# The maximum atomic spin moment and gap between filled and empty levels of point defects in crystals that contain sulfur

What follows is a table of 9 point defects in crystals that contain sulfur with their maximum atomic spin moment and gap between filled and empty levels, each value calculated with LDA in CP2K. The geometries come from an earlier relaxation with PBEsol, not from these calculations.

| crystal | crystal structure | defect | max. spin moment of an atom (μB) | gap between filled and empty levels (eV) |
|---|---|---|---|---|
| MnS | R-3m | Se-doped, cell of 28 atoms | 4.37 | 0.521 |
| NaCrS2 | R-3m | Co-doped, cell of 28 atoms | 3.19 | 0.850 |
| K3Na3B2S6 | P-1 | Sb-doped, cell of 28 atoms | 0.82 | 0.292 |
| SiGeS4 | I-4 | As-doped, cell of 30 atoms | 0.76 | 0.400 |
| AlGa5Se3S3 | – | Se-on-Ga antisite (next to 1 Al, 2 S and 1 Se), sheet, cell of 36 atoms | 0.21 | 0.048 |
| ZnS | P6_3mc | Zn vacancy (site 3 of 3), cell of 35 atoms | 0.00 | 0.000 |
| ZrS2 | – | S vacancy, sheet, cell of 35 atoms | 0.00 | 0.000 |
| NaBiS2 | R-3m | Na-on-Bi antisite, cell of 28 atoms | 0.00 | 0.000 |
| Cu2ZnSnS4 | I-4 | Co-doped, cell of 32 atoms | 0.00 | 0.000 |

The gap between filled and empty levels and the maximum atomic spin moment broadly go together here, so that a larger gap between filled and empty levels usually comes with a larger maximum atomic spin moment. Co-doped NaCrS2 and Se-doped MnS go against the trend. With a gap between filled and empty levels of 0.850 eV, Co-doped NaCrS2 lies above Se-doped MnS at 0.521 eV, while its maximum atomic spin moment is smaller, at 3.19 μB against 4.37 μB.